**Mean nearest-neighbour distance and Debye temperature of crystals of space group Cmmm**

For 12 crystals of space group Cmmm, mean nearest-neighbour distance and Debye temperature were calculated with r2SCAN using the unnamed code. The results are listed below.

```
crystal,mean nearest-neighbour distance (Å),elastic Debye temperature (K)
ZrTa,2.94,210.67
SnPb3Se4,3.05,214.82
NbW,2.79,295.87
CoIr2Sn3,2.66,331.68
Ti6Co2NiW3,2.63,348.77
Co2IrSn3,2.63,355.12
TiNbMo2,2.71,360.79
Zn2CdCo6Si3,2.38,509.31
Hf2SiGeO8,1.87,627.88
TiSnO4,1.98,649.68
VWSi4,2.57,680.80
ThVB4,2.03,700.90
```

ThVB4 has the highest Debye temperature, 700.90 K, and ZrTa the lowest, 210.67 K. Crystals with a higher Debye temperature mostly have a smaller mean nearest-neighbour distance. The tendency does not hold for TiNbMo2 and Ti6Co2NiW3. With Debye temperature values of 360.79 K and 348.77 K, the mean nearest-neighbour distance of TiNbMo2 is larger: 2.71 Å against 2.63 Å. Another exception: VWSi4 has a higher Debye temperature than Hf2SiGeO8 (680.80 K versus 627.88 K), while its mean nearest-neighbour distance is larger (2.57 Å versus 1.87 Å).

Not every crystal here is known to be makeable, since calculations of this kind do not show that. Some exist only on paper.